# Crystals of space group Cm that contain oxygen compared by minimum direct gaps

SIESTA 5.4.2 calculations at the WC level gave the minimum direct gaps of the 7 crystals of space group Cm that contain oxygen listed here. Before these calculations, each structure was relaxed with PBEsol. The column for mean atomic mass is derived from the formula alone.

```
crystal     mean atomic mass (u)  minimum direct gap (eV)
AlGaIn2O6                  42.23                      1.8
In2SiGeO7                  40.21                      2.4
ZrTi2Pb3O9                 63.50                      2.5
HfTi3O8                    37.51                      3.0
Ga2SiGeO7                  32.01                      3.0
Al2SiGeO7                  24.24                      3.5
Li4SiGeO6                  18.71                      4.5
```

- The minimum direct gap ranges from 1.8 eV for AlGaIn2O6 to 4.5 eV for Li4SiGeO6.
- Minimum direct gap and mean atomic mass mostly move in opposite directions here.
- ZrTi2Pb3O9 runs against this: its minimum direct gap is larger than that of AlGaIn2O6 (2.5 eV against 1.8 eV), but its mean atomic mass is higher (63.50 u against 42.23 u).
- Mean minimum direct gap: 3.4 eV for the 4 crystals that contain germanium, 2.4 eV for the rest.

These results do not establish that each crystal can be made, and some of them exist only on paper.